### Computed band gaps across crystals of three elements

The table lists the band gaps of 11 crystals of three elements, calculated with HSE06 in VASP. Before the calculations, the structures were relaxed using PBE+D3(BJ). Unlike the other columns, the mean atomic mass comes from the formula alone.

```
crystal	structure	mean atomic mass (u)	band gap (eV)
HfPtTe4	P2/m	147.33	0.00
CdPbI4	P2/m	137.87	2.93
BiSbI6	R-3	136.52	2.71
Sb8Te3Se9	Pm	103.38	0.86
Pt3SnS8	P-3m1	80.04	0.84
HfSnS4	P2/m	70.91	0.68
Hf3TiS8	P-3m1	69.98	1.12
ZnSn3O4	P4mm	60.69	0.99
HfTiS4	P-3m1	59.10	0.88
Ti2SnS6	P-3m1	45.20	0.81
NiPS3	C2/m	37.17	2.62
```

- Sorting by band gap does not bring the mean atomic mass into any clear order.
- The mean band gap is 0.67 eV over the 4 crystals that contain hafnium and 1.68 eV over the remainder.
- The band gap of CdPbI4 is the largest in the table, at 2.93 eV, and that of HfPtTe4 the smallest, at 0.00 eV.